We report the band gaps of 8 crystals of space group I4_1md, calculated at the GLLB-SC level with GPAW 26.7.0. All structures had been relaxed with PBEsol before these calculations. The mean atomic mass is set by the formula, not by the calculations.

```json
[
  {"crystal": "SiGeO4", "band gap (eV)": 5.28, "mean atomic mass (u)": 27},
  {"crystal": "MgZnF4", "band gap (eV)": 8.48, "mean atomic mass (u)": 28},
  {"crystal": "PtH4", "band gap (eV)": 3.25, "mean atomic mass (u)": 40},
  {"crystal": "GeSnO4", "band gap (eV)": 3.00, "mean atomic mass (u)": 43},
  {"crystal": "HfSiO4", "band gap (eV)": 6.44, "mean atomic mass (u)": 45},
  {"crystal": "HfTiO4", "band gap (eV)": 4.54, "mean atomic mass (u)": 48},
  {"crystal": "ZrHfO4", "band gap (eV)": 6.89, "mean atomic mass (u)": 56},
  {"crystal": "Ba2S3", "band gap (eV)": 3.12, "mean atomic mass (u)": 74}
]
```

At the two ends of the band gap range sit MgZnF4, with 8.48 eV, and GeSnO4, with 3.00 eV. No clear trend links the mean atomic mass to the band gap within this table.